# Maximum gap near the Fermi level and distance to the site's neighbours across tin-doped crystals

Table entries give the maximum gap near the Fermi level and distance to the site's neighbours for 13 tin-doped crystals. These values come from r2SCAN+D3(BJ)-ATM calculations carried out in the unnamed code.

```
crystal,crystal structure,defect,max. gap near the Fermi level (eV),mean distance to neighbours (Å)
Sc2Se3,R-3,"Sn-doped, cell of 40 atoms",0.594,2.80
InSe,R3m,"Sn-doped, cell of 28 atoms",0.536,2.78
AlGaInP3,C222_1,"Sn-doped, cell of 24 atoms",1.449,2.56
Ga6AsP5,Cm,"Sn-doped, cell of 36 atoms",0.779,2.56
Zn2Si2As3P,C2,"Sn-doped, cell of 48 atoms",1.418,2.55
GaS,P6_3/mmc,"Sn-doped, cell of 32 atoms",1.562,2.53
VCu3S4,P-43m,"Sn-doped, cell of 32 atoms",1.242,2.42
SiS2,P2_1/c,"Sn-doped, cell of 36 atoms",3.079,2.40
Sc4In3N7,C2/m,"Sn-doped, cell of 28 atoms",1.752,2.23
Mg2TaN3,C2/m,"Sn-doped, cell of 36 atoms",1.874,2.18
SrSiO3,cubic perovskite,"Sn-doped, cell of 40 atoms",3.406,1.99
Mg2GeO4,spinel,"Sn-doped, cell of 56 atoms",3.908,1.95
Sc2Ge2O7,C2/m,"Sn-doped, cell of 33 atoms",4.720,1.94
```

In general, the distance to the site's neighbours falls as the maximum gap near the Fermi level rises, though not in every case. The tendency does not hold for Sn-doped AlGaInP3 and Sn-doped VCu3S4: Sn-doped AlGaInP3 has the larger maximum gap near the Fermi level, 1.449 eV against 1.242 eV, but a larger distance to the site's neighbours, 2.56 Å against 2.42 Å. The 3 crystals that contain oxygen have a mean distance to the site's neighbours of 1.96 Å. For the others, the mean is 2.50 Å. The distance to the site's neighbours ranges from 1.94 Å for Sn-doped Sc2Ge2O7 to 2.80 Å for Sn-doped Sc2Se3.